The following table contains calculated minimum direct gaps for 14 crystals that contain sulfur. The calculations used rSCAN as implemented in VASP. The crystal structures were relaxed beforehand with PBEsol, a different method from the one used for these values. Values of the mean atomic mass were not calculated but follow from the composition stated in the formula.

```
crystal     structure  mean atomic mass (u)  minimum direct gap (eV)
MgS          wurtzite                  28.2                     4.10
KHS            Pmc2_1                  24.1                     3.42
Y8Te3SO8       P4/mmm                  62.7                     2.10
LiGa2AgS4       I-42m                  47.8                     1.95
Mg4TeS3          P3m1                  40.1                     1.91
YTaS4            P2/c                  66.3                     1.52
Cd7Se2S5        I-4m2                  78.9                     1.33
Cd2SeS           P3m1                  84.0                     1.07
ZrTiS4          P-4m2                  44.6                     0.58
TaCuS3           Pnma                  68.1                     0.53
Pb5Se2S3         R-3m                 129.0                     0.52
TlBiS2           R-3m                 119.4                     0.44
SrSnS3       P6_3/mmc                  60.5                     0.29
Ge6Te3Se2S       C2/m                  84.0                     0.17
```

MgS has the largest minimum direct gap in the table, 4.10 eV. The smallest value, 0.17 eV, belongs to Ge6Te3Se2S. Where the minimum direct gap is larger, the mean atomic mass is mostly lower. Cd2SeS and SrSnS3 are one exception. Cd2SeS has the larger minimum direct gap of the two, 1.07 eV compared with 0.29 eV, while its mean atomic mass, 84.0 u, is higher than that of SrSnS3, 60.5 u. Y8Te3SO8 and ZrTiS4 also run counter to the tendency. Although Y8Te3SO8 has the larger minimum direct gap, at 2.10 eV compared with 0.58 eV, its mean atomic mass of 62.7 u is higher than the 44.6 u of ZrTiS4. The minimum direct gap of TaCuS3 (0.53 eV) is close to that of Pb5Se2S3 (0.52 eV). Their mean atomic mass, however, differs clearly, at 68.1 u and 129.0 u.